Below are calculated change in volume per atom and distance to the site's neighbours for 16 point defects in crystals that contain lanthanum. The calculations used MACE-MPA-0 and ran in MACE 0.3.16.

| crystal | crystal structure | defect | change in volume (%) | mean distance to neighbours (Å) |
|---|---|---|---|---|
| LaAgPb5 | P4/mmm | Zr-doped, cell of 28 atoms | -1.490 | 3.4419 |
| LaCl3 | P6_3/m | Br-doped, cell of 24 atoms | 1.023 | 3.3881 |
| LaIn5Ir | P4/mmm | Al-doped, cell of 28 atoms | -0.986 | 3.2918 |
| LaInPt | P-62m | 16.7% Pb | 0.845 | 3.2918 |
| LaTiSi2 | Pmc2_1 | 12.5% Nb | -0.030 | 2.6819 |
| LaCo2Ge2 | I4/mmm | 25% Bi | 6.988 | 2.6028 |
| LaNdH6 | R-3m | Ba-doped, cell of 32 atoms | 3.888 | 2.5571 |
| LaAlSi | I4_1md | Zn-doped, cell of 30 atoms | 0.656 | 2.4787 |
| LaHO | P4/nmm | 6.25% N | 0.206 | 2.3782 |
| Sr2LaRuO6 | R-3 | Ca-doped, cell of 40 atoms | -1.674 | 2.3173 |
| LaYO3 | P3m1 | 3.7% N | 0.358 | 2.3030 |
| LaBi2BrO4 | P4/mmm | 12.5% Sn | -1.628 | 2.0971 |
| LaAl2Ru2B | P4/mmm | Co-doped, cell of 24 atoms | -1.148 | 2.0485 |
| LaYAl2O6 | R32 | Ti-doped, cell of 40 atoms | -0.522 | 2.0142 |
| LaAlO3 | I4/mcm | Ge-doped, cell of 40 atoms | 0.345 | 1.9089 |
| Ba2LaCu3O7 | Pmmm | 7.14% N | 1.396 | 1.8840 |

The distance to the site's neighbours and the change in volume per atom vary here without a clear connection. At the top for change in volume per atom stands LaCo2Ge2 with 25% Bi, with 6.988 %. At the bottom stands Ca-doped Sr2LaRuO6, with -1.674 %.